### Computed transverse speed of sound and mean nearest-neighbour distance for a set of crystals that contain aluminium

The table holds transverse speed of sound and mean nearest-neighbour distance for 9 crystals that contain aluminium. The values come from r2SCAN calculations run in VASP 6.6.1.

| crystal | structure | transverse speed of sound (km/s) | mean nearest-neighbour distance (Å) |
|---|---|---|---|
| Zr2AlB6 | R-3m | 6.11 | 2.0100 |
| Al2BAsP2 | I-4m2 | 4.46 | 2.2362 |
| Al4Co2RhRu | I4/mmm | 4.32 | 2.5030 |
| TaAlFe2 | Heusler | 3.92 | 2.5402 |
| Al3InP4 | P-43m | 3.91 | 2.3978 |
| NbAlRu2 | Heusler | 3.84 | 2.6654 |
| Sc3AlGe | Pm-3m | 3.75 | 2.7112 |
| ZrAl | P4/mmm | 3.45 | 2.9901 |
| Al2CuAuSe4 | I-4 | 1.73 | 2.4297 |

- Of all entries, ZrAl has the largest mean nearest-neighbour distance, at 2.9901 Å, and Zr2AlB6 the smallest, at 2.0100 Å.
- Transverse speed of sound and mean nearest-neighbour distance tend to move in opposite directions in this table.
- An exception: NbAlRu2, with transverse speed of sound 3.84 km/s, has a mean nearest-neighbour distance of 2.6654 Å, while Al2CuAuSe4, with transverse speed of sound 1.73 km/s, has 2.4297 Å. So NbAlRu2 has the higher transverse speed of sound, but its mean nearest-neighbour distance is larger.